The table lists the net spin moment per atom, work function and density of states near the Fermi level of 11 films with (001) faces, calculated with PBEsol in VASP.

| crystal | crystal structure | film | net moment per atom (μB) | work function (eV) | DOS within 0.2 eV of the Fermi level (states/eV per atom) |
|---|---|---|---|---|---|
| Mn2ZnS3(001) | Immm | 16.0 Å | 1.451 | 4.2 | 0.44 |
| AlCo(001) | – | 12 Å, Al at the surface | 0.186 | 4.4 | 0.87 |
| CoCu3(001) | Cmcm | 3.5 Å | 0.409 | 4.8 | 1.10 |
| Al2Co3Si(001) | – | 12 Å, Si at the surface | 0.111 | 5.1 | 0.84 |
| Ni3Pd2(001) | Immm | 6.6 Å | 0.580 | 4.7 | 1.73 |
| CoRh(001) | C2/m | 3.9 Å | 1.318 | 4.9 | 1.47 |
| MnAu2(001) | I4/mmm | 13.0 Å | 1.387 | 4.9 | 0.50 |
| CrB(001) | Cmcm | 4.3 Å | 0.302 | 4.7 | 0.76 |
| Fe(001) | fcc | 7.3 Å | 1.541 | 4.9 | 1.41 |
| Co(001) | fcc | 19.0 Å | 1.661 | 4.8 | 1.17 |
| Fe2As(001) | P4/nmm | 11.5 Å | 1.107 | 4.0 | 0.86 |

The calculated net spin moment per atom was largest for Co(001) (1.661 μB) and smallest for Al2Co3Si(001) (0.111 μB). Comparing density of states near the Fermi level with net spin moment per atom for these crystals gave no clear tendency in either direction. A similar density of states near the Fermi level did not mean a similar net spin moment per atom: AlCo(001) and Fe2As(001) had 0.87 states/eV per atom and 0.86 states/eV per atom, yet 0.186 μB and 1.107 μB.